## Progress table: shear modulus, density, elastic constant C44 and elastic constant C11 of crystals that contain oxygen

The table below lists the shear modulus, density, elastic constant C44 and elastic constant C11 I have calculated so far for 16 crystals that contain oxygen, using MACE-MPA-0 in MACE.

| crystal | structure | shear modulus (GPa) | density (g/cm³) | C44 (GPa) | C11 (GPa) |
|---|---|---|---|---|---|
| Cs2INO8 | I-4m2 | 4.88 | 3.258 | 3 | 19.6 |
| MgCd2CuO4 | P3m1 | 20.89 | 5.436 | 13 | 124.8 |
| Na6IClO2 | P4/mmm | 21.84 | 2.670 | 21 | 56.9 |
| KLiTi4O8 | F-43m | 26.13 | 3.578 | 33 | 153.9 |
| Cu2GeO4 | I-42m | 35.75 | 5.000 | 33 | 183.4 |
| Rb2KTa3O9 | P3m1 | 41.91 | 7.345 | 35 | 216.0 |
| Ba2NbBiO6 | Fm-3m | 43.77 | 6.726 | 29 | 236.2 |
| BaSrRhO4 | I4mm | 45.42 | 6.147 | 39 | 166.5 |
| LaCr2BO6 | R32 | 49.46 | 5.230 | 32 | 263.2 |
| YAl2BiO6 | P-3m1 | 65.56 | 5.903 | 119 | 207.8 |
| Hg2Ir2O7 | Fd-3m | 66.26 | 10.678 | 81 | 225.7 |
| Ba2MnNiO6 | P4/mmm | 66.89 | 6.146 | 74 | 181.3 |
| Sr2FeNiO6 | P4/mmm | 70.20 | 5.357 | 78 | 215.9 |
| MgHfB2O6 | R-3 | 77.57 | 5.285 | 60 | 307.7 |
| Ba2ZrSnO6 | Fm-3m | 83.54 | 6.427 | 80 | 259.7 |
| BeO | wurtzite | 123.42 | 2.937 | 101 | 379.2 |

BeO comes out with the highest shear modulus in the table, 123.42 GPa, while the lowest shear modulus, 4.88 GPa, belongs to Cs2INO8. I see a general tendency for a higher elastic constant C44 to go with a higher shear modulus. I note an exception in YAl2BiO6 compared with MgHfB2O6: its elastic constant C44 is higher (119 GPa versus 60 GPa), while its shear modulus is lower (65.56 GPa versus 77.57 GPa).